The following table presents calculated values of the outward shift of the neighbours and gap between filled and empty levels for 10 carbon vacancies. The calculations were performed in GPAW with PBE.

| crystal | crystal structure | defect | mean outward shift of neighbours (Å) | gap between filled and empty levels (eV) |
|---|---|---|---|---|
| SrC2 | I4/mmm | C vacancy, cell of 23 atoms | -0.33 | 0.00 |
| Si3Ge2C | P3m1 | C vacancy (4-fold site), cell of 35 atoms | -0.20 | 0.00 |
| SiC | wurtzite | C vacancy, +1.5% biaxial strain in the (0001) plane, cell of 35 atoms | -0.01 | 0.00 |
| K2CaC2O6 | R-3m | C vacancy, cell of 32 atoms | 0.00 | 0.05 |
| Si3GeC4 | P3m1 | C vacancy (site 4 of 4), cell of 31 atoms | 0.00 | 0.00 |
| SiC7 | P-42m | C vacancy (site 2 of 3), −1% biaxial strain in the (001) plane, cell of 31 atoms | 0.03 | 0.74 |
| Ge5C3 | P-43m | C vacancy, cell of 31 atoms | 0.04 | 0.02 |
| Si2GeC3 | P3m1 | C vacancy (next to 1 Ge and 3 Si), cell of 23 atoms | 0.04 | 0.14 |
| Si3GeC2 | C2 | C vacancy (site 2 of 3), cell of 35 atoms | 0.08 | 0.06 |
| SiC4 | R3m | C vacancy (site 4 of 8), cell of 39 atoms | 0.21 | 0.10 |

A tendency can be observed for the outward shift of the neighbours to be larger in crystals whose gap between filled and empty levels is larger, though not without exceptions. The C vacancy in SiC7 departs from this tendency: its gap between filled and empty levels is larger than that of the C vacancy in Si3GeC2 (0.74 eV against 0.06 eV), yet its outward shift of the neighbours is smaller (0.03 Å against 0.08 Å).